Band gap, ionisation energy and electron affinity for a set of films that contain oxygen

MS2 calculations performed in VASP 6.6.1 provide the band gap, ionisation energy and electron affinity of the 14 films that contain oxygen collected here. The crystal structures used here had previously been relaxed with PBE.

| crystal | crystal structure | film | band gap (eV) | ionisation energy (eV) | electron affinity (eV) |
|---|---|---|---|---|---|
| ZnSnO3(100) | C2/m | 10.4 Å | 1.745 | 6.895 | 5.1 |
| HfSiO4(010) | Cmmm | 13.1 Å | 1.808 | 7.383 | 5.6 |
| MgO(110) | rock salt | 12.0 Å | 2.286 | 4.758 | 2.5 |
| AlBiO3(11-20) | R3c | 10.8 Å | 2.417 | 5.821 | 3.4 |
| Ba2HfO4(001) | I4/mmm | 20.4 Å | 2.981 | 3.706 | 0.7 |
| TeO2(010) | P2_12_12_1 | 10.2 Å | 3.031 | 5.984 | 3.0 |
| BaO2(001) | I4/mmm | 3.5 Å | 3.060 | 4.439 | 1.4 |
| YScO3(11-20) | P3m1 | 7.1 Å | 3.118 | 4.565 | 1.4 |
| CaMoO4(001) | I4_1/a | 11.6 Å | 3.472 | 7.648 | 4.2 |
| SiGeO4(010) | P2_12_12 | 9.4 Å | 3.498 | 7.638 | 4.1 |
| NaTaO3(100) | Cmcm | 10.8 Å | 3.613 | 7.178 | 3.6 |
| YTaO4(100) | I-4m2 | 8.0 Å | 3.716 | 6.688 | 3.0 |
| ScAlO3(001) | Pnma | 7.5 Å | 3.898 | 6.588 | 2.7 |
| SiO2(100) | rutile | 10.6 Å | 5.053 | 8.898 | 3.8 |

The electron affinity ranges from 0.7 eV for Ba2HfO4(001) to 5.6 eV for HfSiO4(010). A larger electron affinity is, for most entries, accompanied by a higher ionisation energy. Compared with SiO2(100), ZnSnO3(100) combines a larger electron affinity (5.1 eV versus 3.8 eV) with a lower ionisation energy (6.895 eV versus 8.898 eV), contrary to the tendency stated above. The comparison of HfSiO4(010) with CaMoO4(001) also departs from the trend. Although the electron affinity of HfSiO4(010) is larger (5.6 eV compared with 4.2 eV), its ionisation energy of 7.383 eV is lower than the 7.648 eV found for CaMoO4(001).